**Densities of states near the Fermi level in crystals of three elements**

Here we look at 12 crystals of three elements. The table shows their densities of states near the Fermi level. We calculated these values with PBE, using CP2K. The crystal structures were relaxed before these calculations. This was done with another method, LDA. The mean atomic mass is not a calculated result. It follows directly from the chemical formula.

| crystal | structure | mean atomic mass (u) | DOS within 0.2 eV of the Fermi level (states/eV per atom) |
|---|---|---|---|
| ZrZnIr4 | F-43m | 154.25 | 0.79 |
| Pt2SiGe | Pmc2_1 | 122.72 | 0.23 |
| Lu2SiGe | Pmn2_1 | 112.66 | 0.39 |
| LaGa2Ni | Cmmm | 84.26 | 0.69 |
| ZrHfN2 | P-6m2 | 74.43 | 0.25 |
| Nb2GaC | P6_3/mmc | 66.89 | 0.41 |
| TiIrO3 | R3c | 57.62 | 0.91 |
| NbWO4 | I-4m2 | 56.79 | 0.22 |
| Ti2NiCu | P2_1/m | 54.49 | 0.67 |
| K2WCl6 | Fm-3m | 52.75 | 0.94 |
| ZrTi3Si4 | Pmmm | 43.40 | 0.54 |
| Fe2SiO4 | I-42m | 29.11 | 0.55 |

Next, compare the density of states near the Fermi level with the mean atomic mass. In this table, the two show no clear relation. Let us start with the density of states near the Fermi level. K2WCl6 has the highest density of states near the Fermi level in the table, at 0.94 states/eV per atom. NbWO4 has the lowest, at 0.22 states/eV per atom.